Results for crystals of four elements: maximum atomic spin moment and density of states near the Fermi level

Each of the 6 crystals of four elements in the table has its maximum atomic spin moment and density of states near the Fermi level listed, as calculated with SCAN in VASP. The crystal structures had been relaxed with PBEsol before these calculations.

| crystal | max. spin moment of an atom (μB) | DOS within 0.2 eV of the Fermi level (states/eV per atom) |
|---|---|---|
| SrRu2PbO6 (Fm-3m) | 1.3 | 0.213 |
| SrCaRu2O6 (I-42m) | 1.4 | 0.261 |
| Fe2PtRhB4 (Pm) | 1.4 | 0.357 |
| NiCuSn2O6 (R3) | 1.7 | 0.426 |
| Ta2VRu3Si3 (Amm2) | 1.6 | 0.533 |
| Fe5Co2Pd2Pt (Amm2) | 3.2 | 0.665 |

The maximum atomic spin moment and the density of states near the Fermi level tend to rise together: a larger maximum atomic spin moment usually comes with a higher density of states near the Fermi level. Compare NiCuSn2O6 with Ta2VRu3Si3. With 1.7 μB, NiCuSn2O6 has a larger maximum atomic spin moment than Ta2VRu3Si3 (1.6 μB), and still its density of states near the Fermi level of 0.426 states/eV per atom is lower than that of Ta2VRu3Si3, which is 0.533 states/eV per atom.

A mean maximum atomic spin moment of 1.4 μB holds for the 3 crystals that contain ruthenium, compared with 2.1 μB for the others. The largest maximum atomic spin moment in the table belongs to Fe5Co2Pd2Pt, at 3.2 μB. At the other end is SrRu2PbO6, with 1.3 μB.